The table lists the Young's modulus, basal-plane phonon-limited hole mobility at 300 K and basal-plane lattice thermal conductivity at 300 K of 6 crystals that contain indium, calculated with PBEsol in Quantum ESPRESSO. The mobility also draws on other calculations: HSE06 bands from VASP, and GGA electron–phonon couplings from Quantum ESPRESSO.

| crystal | Young's modulus (GPa) | basal-plane phonon-limited hole mobility at 300 K (cm²/(V s)) | basal-plane lattice thermal conductivity at 300 K (W/(m K)) |
|---|---|---|---|
| InAgO2 (R-3m) | 87.43 | 18.73 | 15 |
| ScInN2 (P3m1) | 127.99 | 24.82 | 66 |
| InAlN2 (P3m1) | 196.38 | 44.32 | 99 |
| Ga2InN3 (I-4m2) | 210.61 | 104.22 | 96 |
| InBN2 (P-4m2) | 292.60 | 87.06 | 41 |
| AlIn2N3 (P-3m1) | 294.51 | 52.30 | 7 |

AlIn2N3 has the highest Young's modulus in the table, at 294.51 GPa, and InAgO2 the lowest, at 87.43 GPa. Crystals with a higher Young's modulus tend to have a higher basal-plane phonon-limited hole mobility at 300 K as well. AlIn2N3 is an exception: its Young's modulus is higher than that of Ga2InN3 (294.51 GPa against 210.61 GPa), yet its basal-plane phonon-limited hole mobility at 300 K is lower (52.30 cm²/(V s) against 104.22 cm²/(V s)). InBN2 and AlIn2N3 are almost alike in Young's modulus, at 292.60 GPa and 294.51 GPa, while their values of basal-plane phonon-limited hole mobility at 300 K, 87.06 cm²/(V s) and 52.30 cm²/(V s), are well apart.